## Calculated transverse speed of sound, minimum optical phonon frequency and density for crystals of space group Pm-3m

For 17 crystals of space group Pm-3m we calculated the transverse speed of sound, minimum optical phonon frequency and density with PBEsol in Quantum ESPRESSO, and the results are gathered in the table below.

| crystal | transverse speed of sound (km/s) | min. optical phonon at Γ (cm⁻¹) | density (g/cm³) |
|---|---|---|---|
| Sr3NCl3 | 2.886 | -120 | 3.511 |
| Ca3AsI3 | 2.235 | 23 | 4.132 |
| Sc3AlPb | 2.567 | 33 | 4.751 |
| Ba3PbO | 2.018 | 42 | 6.584 |
| Sr3SbCl3 | 2.361 | 45 | 3.406 |
| Sr3PCl3 | 2.737 | 59 | 3.152 |
| Sr3AsCl3 | 2.570 | 60 | 3.386 |
| Sr3SbN | 2.899 | 77 | 4.903 |
| MgNi3B | 2.869 | 81 | 6.299 |
| Y3PbC | 3.016 | 90 | 7.054 |
| Hf3CuN4 | 3.521 | 90 | 12.362 |
| Sc3TlB | 3.145 | 99 | 5.858 |
| CdNi3C | 2.814 | 126 | 9.043 |
| Ti3InN4 | 4.880 | 136 | 6.416 |
| Ti3CdC | 4.248 | 162 | 6.049 |
| NbO | 4.690 | 164 | 7.371 |
| Zr4CN3 | 4.850 | 210 | 7.237 |

Zr4CN3 shows the highest minimum optical phonon frequency in this set, 210 cm⁻¹, and Sr3NCl3 the lowest, -120 cm⁻¹. The minimum optical phonon frequency and the transverse speed of sound broadly move together here, with a higher minimum optical phonon frequency typically paired with a higher transverse speed of sound. Sr3SbCl3 and Sr3NCl3 break the pattern: Sr3SbCl3 has the higher minimum optical phonon frequency of the two (45 cm⁻¹ versus -120 cm⁻¹), and still its transverse speed of sound (2.361 km/s) is lower than that of Sr3NCl3 (2.886 km/s). Likewise, CdNi3C has a higher minimum optical phonon frequency than Sr3SbN, with 126 cm⁻¹ against 77 cm⁻¹, and still its transverse speed of sound of 2.814 km/s is lower than the 2.899 km/s found for Sr3SbN. For the 4 crystals that contain chlorine, the minimum optical phonon frequency averages 11 cm⁻¹, whereas the other crystals come to 103 cm⁻¹ on average. No steady trend appears in the series Sr3NCl3 -120 cm⁻¹, Sr3PCl3 59 cm⁻¹, Sr3AsCl3 60 cm⁻¹, Sr3SbCl3 45 cm⁻¹: as one element is exchanged for the next one down its group, the minimum optical phonon frequency changes direction along the way.

In the phonon table, frequencies are listed with a negative sign when they are imaginary, and any such entry means the structure is not stable in the form given here.